The table holds calculated effective hole mass, volume per atom and effective electron mass of 12 crystals of space group P3m1. Method: r2SCAN+D3(BJ). Program: VASP 6.6.1. The calculations say nothing about whether each crystal can be made. Some of them exist only on paper.

```
crystal     hole mass (mₑ)  volume per atom (Å³)  electron mass (mₑ)
WMoTeSe3              1.17                21.657                0.46
Mo4TeSe4S3            1.14                19.998                0.56
Mo2TeSeS2             0.99                20.235                0.67
HfTiS4                0.70                20.974                1.01
Al2SeS                0.60                23.226                0.53
Al8Se5S3              0.58                23.633                0.54
Sn3SeS5               0.56                23.475                0.42
Sn4TeS7               0.52                24.067                0.44
MgZnSe2               0.42                24.076                0.16
Ga3InSe3S             0.34                24.897                0.18
Zn2PI                 0.28                25.380                0.22
ZrTiSe2S2             0.21                22.311                0.76
```

Crystals with a larger volume per atom mostly have a smaller effective electron mass. HfTiS4 does not follow this. Its volume per atom is larger than that of Mo4TeSe4S3, 20.974 Å³ against 19.998 Å³. Yet its effective electron mass is larger: 1.01 mₑ against 0.56 mₑ. The crystals that contain molybdenum number 3. Their volume per atom is 20.630 Å³ on average, against 23.560 Å³ for the others.